# Calculated distance to the site's neighbours, density of states near the Fermi level and substitution energy of tin-doped crystals

The table below lists the distance to the site's neighbours, density of states near the Fermi level and substitution energy of 9 tin-doped crystals, all calculated with r2SCAN in the unnamed plane-wave code.

```
crystal     crystal structure                      defect  mean distance to neighbours (Å)  DOS within 0.4 eV of the Fermi level (states/eV per atom)  substitution energy (eV)
Th3Tl5                   Cmcm  Sn-doped, cell of 32 atoms                            3.305                                                      0.567                      -0.5
NbAl10Mo                  R-3  Sn-doped, cell of 48 atoms                            2.879                                                      0.208                       1.2
AlP                 NiAs type  Sn-doped, cell of 72 atoms                            2.623                                                      0.151                       1.7
Y5Si3                P6_3/mcm  Sn-doped, cell of 32 atoms                            3.273                                                      0.565                       0.0
Al5Mo                    R-3c  Sn-doped, cell of 36 atoms                            2.850                                                      0.269                       1.6
AlIn3B2Sb6               C222  Sn-doped, cell of 24 atoms                            2.324                                                      0.155                       0.6
AlPt3              Cu3Au type  Sn-doped, cell of 32 atoms                            2.814                                                      0.560                       1.4
HfWN2                   P-6m2  Sn-doped, cell of 36 atoms                            2.264                                                      0.156                       4.2
Hf3Si2                 P4/mbm  Sn-doped, cell of 30 atoms                            2.837                                                      0.618                       1.6
```

Of all the entries, Sn-doped Th3Tl5 reaches the largest distance to the site's neighbours and Sn-doped HfWN2 the smallest distance to the site's neighbours, at 3.305 Å and 2.264 Å respectively. Where the substitution energy is higher, the distance to the site's neighbours is mostly smaller. Compared with Sn-doped AlIn3B2Sb6, Sn-doped Al5Mo has the higher substitution energy (1.6 eV against 0.6 eV). Even so, its distance to the site's neighbours is larger: 2.850 Å against 2.324 Å.

All defects considered here are neutral. Their energies refer to atoms exchanged with the pure elements.